### Antimony interstitials and their calculated defect formation energy and maximum shift of a host atom

The table below lists the defect formation energy and maximum shift of a host atom of 6 antimony interstitials, calculated at the r2SCAN level with the unnamed code.

| crystal | crystal structure | defect | defect formation energy (eV) | max. shift of a host atom (Å) |
|---|---|---|---|---|
| ZrHf2Ni4Sb4 | I-42m | Sb interstitial, cell of 34 atoms | 2.282 | 0.2 |
| In2SbP | R3m | Sb interstitial, cell of 29 atoms | 2.706 | 1.9 |
| NiSb2 | Pnnm | Sb interstitial, cell of 25 atoms | 3.021 | 2.3 |
| Ga3Sb2As | Imm2 | Sb interstitial, cell of 31 atoms | 3.428 | 1.3 |
| PtSb2 | Pa-3 | Sb interstitial, cell of 49 atoms | 4.585 | 1.9 |
| Zr3Ni3Sb4 | I-43d | Sb interstitial, cell of 41 atoms | 4.758 | 1.2 |

Within this table, the defect formation energy and the maximum shift of a host atom show no clear relation to each other. The defect formation energy ranges from 2.282 eV for the Sb interstitial in ZrHf2Ni4Sb4 to 4.758 eV for the Sb interstitial in Zr3Ni3Sb4. The defects are neutral. Their energies refer to the exchange of atoms with the pure elements.